Overview of net spin moments per atom in crystals of space group R3m

This table collects 7 crystals of space group R3m. Their net spin moments per atom were calculated with SIESTA at the AM05 level. The structures used here were relaxed beforehand with PBEsol. Mean atomic masses are taken from the formulas and are not part of the calculated output.

```
crystal,net moment per atom (μB),mean atomic mass (u)
MnCdSeS,0.000,69.59
CoNi2Ru,0.530,69.35
CrCdSeS,0.000,68.86
Co2NiCu,0.902,60.03
MnCo3Ni,0.786,58.09
FeCoNi2,1.314,58.04
CrCuS2,0.750,44.92
```

Looking at net spin moment per atom and mean atomic mass side by side, most crystals with a larger net spin moment per atom show a lower mean atomic mass. An example that goes the other way: the net spin moment per atom of Co2NiCu (0.902 μB) is larger than that of CrCuS2 (0.750 μB), and still Co2NiCu has a higher mean atomic mass, 60.03 u compared with 44.92 u. Averaged over the 3 crystals that contain sulfur, the net spin moment per atom is 0.250 μB. For the remaining crystals it is 0.883 μB.